The table below lists band gaps for 6 crystals of space group I-4m2 that contain phosphorus, calculated with PBEsol in SIESTA 5.4.2. Before these calculations, all crystal structures were relaxed with PBE. Mean atomic mass comes from the formula alone, not from the calculations.

| crystal | band gap (eV) | mean atomic mass (u) |
|---|---|---|
| Na5SrCaP3 | 0.62 | 34 |
| Al5As4P | 1.40 | 47 |
| Ga3In2P5 | 0.97 | 59 |
| Ga3Sb2P5 | 0.00 | 61 |
| Ga5As4P | 0.39 | 68 |
| In5As4P | 0.00 | 90 |

Band gap and mean atomic mass run against each other here: a larger band gap mostly comes with a lower mean atomic mass. The tendency breaks for Al5As4P and Na5SrCaP3. Although the band gap of Al5As4P (1.40 eV) is larger than that of Na5SrCaP3 (0.62 eV), the mean atomic mass of Al5As4P (47 u) is higher than that of Na5SrCaP3 (34 u). For Al5As4P 1.40 eV, Ga5As4P 0.39 eV, In5As4P 0.00 eV, where one element moves down its group, each step gives a smaller value of band gap.